Calculated density of states near the Fermi level and work function of films with (100) faces

The table below gives the density of states near the Fermi level and work function of 9 films with (100) faces. All values were obtained from PBE calculations carried out in CP2K. The crystal structures used in these calculations had previously been relaxed with LDA.

| crystal | crystal structure | film | DOS within 0.2 eV of the Fermi level (states/eV per atom) | work function (eV) |
|---|---|---|---|---|
| Li3AlMo2O6(100) | C2/m | 13.5 Å | 0.2 | 3.99 |
| TaRuO4(100) | Cmmm | 12.8 Å | 0.7 | 4.67 |
| TaAl2Ni(100) | I-4m2 | 7.5 Å | 0.8 | 4.22 |
| Hf2Si(100) | I4/mcm | 9.7 Å | 0.6 | 2.97 |
| InPt2As(100) | Pmn2_1 | 3.7 Å | 0.6 | 4.28 |
| W4P3C(100) | – | 11 Å, C at the surface | 0.4 | 5.02 |
| AlNi2Bi(100) | Pmn2_1 | 5.9 Å | 0.6 | 4.36 |
| WP(100) | – | 11 Å, P at the surface | 0.5 | 4.91 |
| PdPt(100) | P4/nmm | 8.2 Å | 2.0 | 5.06 |

The largest work function in the table is that of PdPt(100) (5.06 eV), and the smallest is that of Hf2Si(100) (2.97 eV). For the crystals in the table, the density of states near the Fermi level and the work function appear to be unrelated.